## Computed effective electron mass and band gap for crystals that contain oxygen

Calculated values, PW91 in SIESTA: effective electron mass and band gap for 7 crystals that contain oxygen, one row per crystal. Before these runs, the structures were relaxed with LDA. Mean atomic masses follow from the formulas alone.

| crystal | structure | electron mass (mₑ) | mean atomic mass (u) | band gap (eV) |
|---|---|---|---|---|
| SrCaTi2O6 | P4/mmm | 0.521 | 31.94 | 1.9 |
| Mg3Zn5O8 | Pm | 0.246 | 32.99 | 1.8 |
| SrCaZr2O6 | P4/mmm | 0.483 | 40.61 | 3.3 |
| SrCaSn2O6 | P4/mmm | 0.217 | 46.11 | 1.7 |
| BaCaHfTiO6 | I-4 | 1.845 | 49.98 | 2.9 |
| SrCaHf2O6 | P4/mmm | 0.471 | 58.07 | 3.7 |
| ZrTi2Pb3O9 | P4mm | 0.783 | 63.50 | 1.6 |

The band gap of SrCaHf2O6, 3.7 eV, is the largest band gap here, while that of ZrTi2Pb3O9, 1.6 eV, is the smallest band gap. The mean atomic mass does not follow the band gap in any obvious way here. I followed one element down its group: SrCaTi2O6 1.9 eV, SrCaZr2O6 3.3 eV, SrCaHf2O6 3.7 eV. The band gap rises at every step.